Using r2SCAN in the unnamed code, we obtained the density and band gap of 14 crystals that contain caesium. The table shows them.

```
crystal           structure  density (g/cm³)  band gap (eV)
CsCaF3     cubic perovskite              4.1            8.1
CsCl              CsCl type              3.9            5.9
CsCl                   R-3m              3.2            5.4
CsBr              rock salt              3.6            4.9
CsI               rock salt              3.6            4.5
Cs3Sc2Br9          P6_3/mmc              4.0            3.4
CsH                     R3m              4.0            3.2
CsH                P6_3/mmc              2.8            3.2
CsH               CsCl type              4.0            3.2
CsH             zinc blende              2.6            3.1
CsVO3      cubic perovskite              6.2            0.1
CsTi3            Cu3Au type              5.6            0.0
CsTi                 P4/mmm              4.1            0.0
Cs3Cl2                P-3m1              3.5            0.0
```

Here, knowing the density says little about the band gap.